In this example, GPAW 26.7.0 and PBE+D3(BJ) were used to calculate the formation energy and lattice parameter a for 12 crystals of space group P-6m2 that contain chlorine, and the results are collected in the table below. The mean atomic mass in the table is not a calculated result. It follows directly from the chemical formula.

| crystal | mean atomic mass (u) | formation energy (eV/atom) | a (Å) |
|---|---|---|---|
| MnCdAsCl | 69.4 | −0.18 | 4.54 |
| TaSbAs2Cl2 | 87.2 | −0.21 | 3.27 |
| MgCdAsCl | 61.8 | −0.66 | 4.54 |
| NbBiAs2Cl2 | 87.1 | −0.22 | 3.16 |
| VBiAs2Cl2 | 80.1 | −0.17 | 3.16 |
| VInP2Cl2 | 49.8 | −0.44 | 3.62 |
| NbWP2Cl2 | 68.3 | −0.08 | 3.00 |
| VWP2Cl2 | 61.3 | −0.06 | 2.93 |
| TaMoP2Cl2 | 68.3 | −0.46 | 3.08 |
| TaWP2Cl2 | 82.9 | −0.06 | 3.00 |
| WPCl | 83.4 | −0.01 | 3.01 |
| CaCdAsCl | 65.7 | −1.09 | 4.65 |

The largest lattice parameter a belongs to CaCdAsCl, at 4.65 Å. At the other end sits VWP2Cl2, whose lattice parameter a of 2.93 Å is the smallest in the table. Next, compare lattice parameter a and formation energy. In this table, a larger lattice parameter a usually goes along with a lower formation energy.

Not every pair follows it. Compare MnCdAsCl and TaMoP2Cl2: the lattice parameter a of MnCdAsCl is 4.54 Å, that of TaMoP2Cl2 is 3.08 Å, but for the formation energy we find −0.18 eV/atom for MnCdAsCl and −0.46 eV/atom for TaMoP2Cl2, so the formation energy of MnCdAsCl is higher. Of the crystals listed, 3 contain cadmium. Their mean lattice parameter a is 4.58 Å, while the others have a mean of 3.14 Å.